Films that contain titanium and their density of states near the Fermi level and work function

I calculated the density of states near the Fermi level and work function of 17 films that contain titanium with r2SCAN, running GPAW, and set out the values in the table below. The geometries come from an earlier relaxation with PBEsol.

\begin{tabular}{lrrrr}
\hline
crystal & crystal structure & film & DOS within 0.2 eV of the Fermi level (states/eV per atom) & work function (eV) \\
\hline
HfTiV2S4(010) & – & 12 Å, Hf at the surface & 0.613 & 3.68 \\
TiSi2(001) & – & 8 Å, Ti at the surface & 0.711 & 3.72 \\
Li2TiInO4(001) & – & 8 Å, In at the surface & 0.219 & 3.76 \\
TiB(001) & Pnma & 11.3 Å & 0.601 & 3.76 \\
TiSiGe(001) & C2/c & 8.6 Å & 0.745 & 3.83 \\
TiZn3(111) & Cu3Au type & 11.1 Å & 0.706 & 3.89 \\
TiSi(100) & Cmmm & 5.4 Å & 0.747 & 3.90 \\
HfTiSi2(010) & Pmc2\_1 & 15.3 Å & 0.566 & 3.96 \\
Ti2Al3Ir(010) & – & 12 Å, Ir at the surface & 0.681 & 4.17 \\
TiAl2(010) & – & 12 Å, Al at the surface & 0.427 & 4.31 \\
TiW4(110) & C2/m & 8.4 Å & 0.788 & 4.40 \\
TiTaNi2Si4(100) & – & 8 Å, Ta at the surface & 0.461 & 4.47 \\
Hf3Ti2Ta4(100) & – & 7 Å, Ta at the surface & 1.382 & 4.55 \\
HfTi2(100) & – & 7 Å, Ti at the surface & 1.663 & 4.55 \\
LiTiS2(10-10) & P-3m1 & 11.7 Å & 0.354 & 4.56 \\
Ti2WSi3Ge3(100) & – & 8 Å, Ge at the surface & 0.493 & 4.84 \\
TiTaMo2(010) & – & 9 Å, Ta at the surface & 0.935 & 4.88 \\
\hline
\end{tabular}

I can see no clear relation between density of states near the Fermi level and work function in this table. Of the crystals in the table, TiTaMo2(010) has the largest work function, 4.88 eV, and HfTiV2S4(010) the smallest, 3.68 eV.